This brief covers 8 films that contain silicon. For each, it gives band gap, ionisation energy and electron affinity. The values come from r2SCAN calculations run in GPAW.

```json
[
  {"crystal": "SiC(10-10)", "crystal structure": "P6_3mc", "film": "5.4 Å, H-capped", "band gap (eV)": 3.611, "ionisation energy (eV)": 5.3, "electron affinity (eV)": 1.7},
  {"crystal": "Si4GeSn(010)", "crystal structure": "Imm2", "film": "6.0 Å, H-capped", "band gap (eV)": 1.194, "ionisation energy (eV)": 4.3, "electron affinity (eV)": 3.1},
  {"crystal": "SiSn(11-20)", "crystal structure": "wurtzite", "film": "8.4 Å, H-capped", "band gap (eV)": 1.767, "ionisation energy (eV)": 4.9, "electron affinity (eV)": 3.1},
  {"crystal": "TiSiO4(100)", "crystal structure": "C2/m", "film": "13.3 Å", "band gap (eV)": 1.804, "ionisation energy (eV)": 6.0, "electron affinity (eV)": 4.2},
  {"crystal": "SiO2(100)", "crystal structure": "C222_1", "film": "4.3 Å", "band gap (eV)": 6.477, "ionisation energy (eV)": 8.7, "electron affinity (eV)": 2.3},
  {"crystal": "Si3Sn(100)", "crystal structure": "C2/m", "film": "13.2 Å, H-capped", "band gap (eV)": 1.096, "ionisation energy (eV)": 4.8, "electron affinity (eV)": 3.7},
  {"crystal": "SiGe(11-20)", "crystal structure": "wurtzite", "film": "9.8 Å, H-capped", "band gap (eV)": 1.592, "ionisation energy (eV)": 4.7, "electron affinity (eV)": 3.1},
  {"crystal": "SiGeO4(001)", "crystal structure": "P2_1/c", "film": "7.0 Å", "band gap (eV)": 3.670, "ionisation energy (eV)": 7.4, "electron affinity (eV)": 3.8}
]
```

No crystal here exceeds SiO2(100) in band gap, at 6.477 eV. None falls below Si3Sn(100), at 1.096 eV. The band gap and the ionisation energy tend to rise together. Crystals with a larger band gap mostly have a higher ionisation energy. Compare SiC(10-10) with TiSiO4(100). The band gap of SiC(10-10) is larger, at 3.611 eV against 1.804 eV. The ionisation energy of SiC(10-10) is lower, at 5.3 eV against 6.0 eV. This breaks the trend. A mean band gap of 3.984 eV holds for the 3 crystals that contain oxygen. The remaining ones average 1.852 eV.